**Density, formation energy and volume per atom of crystals of four elements**

9 crystals of four elements listed. Their density, formation energy and volume per atom were calculated with LDA, run in SIESTA.

| crystal | structure | density (g/cm³) | formation energy (eV/atom) | volume per atom (Å³) |
|---|---|---|---|---|
| BaSrZr2O6 | Imm2 | 6.02 | -3.81 | 13.9 |
| Al5In2Sb2As5 | R3m | 4.57 | -0.30 | 25.5 |
| CoPtSiGe | Pmn2_1 | 10.82 | -0.49 | 13.6 |
| ZnPb5Se2S4 | Amm2 | 7.82 | -0.49 | 24.5 |
| MgZnSbI | P3m1 | 4.37 | -0.30 | 32.1 |
| BaSrZr2O6 | Amm2 | 5.96 | -3.79 | 14.0 |
| ZrHfSi2O8 | I-4 | 6.65 | -3.60 | 9.4 |
| Y2ScInN4 | P2/m | 6.35 | -1.82 | 12.9 |
| Mo4Te5SeS2 | P3m1 | 7.39 | -0.46 | 21.8 |

- Formation energy and volume per atom tend to rise together here. There are exceptions.
- Compare CoPtSiGe and BaSrZr2O6 (Amm2). CoPtSiGe has the higher formation energy, -0.49 eV/atom against -3.79 eV/atom. But its volume per atom is smaller, 13.6 Å³ against 14.0 Å³.
- Another exception: ZrHfSi2O8 against BaSrZr2O6 (Imm2). The formation energy of ZrHfSi2O8 is higher, -3.60 eV/atom against -3.81 eV/atom. Its volume per atom is still smaller, 9.4 Å³ against 13.9 Å³.
- For volume per atom, MgZnSbI is at the top with 32.1 Å³ and ZrHfSi2O8 at the bottom with 9.4 Å³.